I ran r2SCAN calculations in GPAW on 13 crystals of space group P6_3/mmc, and the table below collects their formation energy and volume per atom. I took the mean atomic mass from the formula, not from the calculations.

```
crystal  mean atomic mass (u)  formation energy (eV/atom)  volume per atom (Å³)
V3AlC2                  33.97                     -0.6291                10.956
Nb2AsC                  68.19                     -0.7949                14.343
Nb3AlC2                 54.95                     -0.6916                13.415
KSnP                    62.93                     -0.1275                31.493
BiTe                   168.29                      0.1394                41.177
PbSbS2                  98.27                     -0.1187                27.295
Hf3C2                  111.90                     -0.8685                15.190
RbO                     50.73                     -1.0604                20.676
Pt2Si                  139.41                     -0.4246                15.069
Nb3C2                   60.55                     -0.4869                13.399
Cs3AuSe                134.93                     -0.7219                55.449
AlBiO3                  56.79                     -2.0380                12.851
BaTiTe3                113.60                     -1.2637                32.645
```

As a rule, the volume per atom is larger where the mean atomic mass is higher, with some exceptions. Compare Pt2Si with KSnP: Pt2Si has the higher mean atomic mass (139.41 u versus 62.93 u), but a volume per atom (15.069 Å³) that is smaller than that of KSnP (31.493 Å³).